Results for films with (100) faces: net spin moment per atom and surface energy

The values below are net spin moment per atom and surface energy of 13 films with (100) faces, computed with PBEsol as implemented in Quantum ESPRESSO 7.5.

```
crystal,crystal structure,film,net moment per atom (μB),surface energy (J/m²)
VO2(100),P4_2/mnm,11.3 Å,0.3,0.7
SrFePdGe2(100),I-4m2,4.2 Å,0.4,1.2
CaMnZn2(100),P4/nmm,6.1 Å,0.7,0.7
CoNi6(100),C2/m,9.9 Å,0.8,2.7
NaFe2Sb2(100),I4/mmm,5.2 Å,0.9,0.9
RbMnTe2(100),I-4m2,4.3 Å,1.0,0.4
Co2PtIr(100),I-4m2,7.3 Å,1.1,2.8
MnAs(100),Pnma,10.8 Å,1.2,2.0
Co5Ru(100),C2/m,18.3 Å,1.4,2.6
FeCoPt(100),Imm2,3.9 Å,1.8,2.5
FeCo(100),Cmmm,5.6 Å,2.3,2.9
Fe4Co(100),C2/m,11.4 Å,2.4,3.0
MnFeCo(100),I4mm,4.2 Å,2.5,2.8
```

In this table, surface energy and net spin moment per atom tend to rise together. Against this tendency, SrFePdGe2(100) combines a higher surface energy than RbMnTe2(100) (1.2 J/m² against 0.4 J/m²) with a net spin moment per atom that is smaller (0.4 μB against 1.0 μB).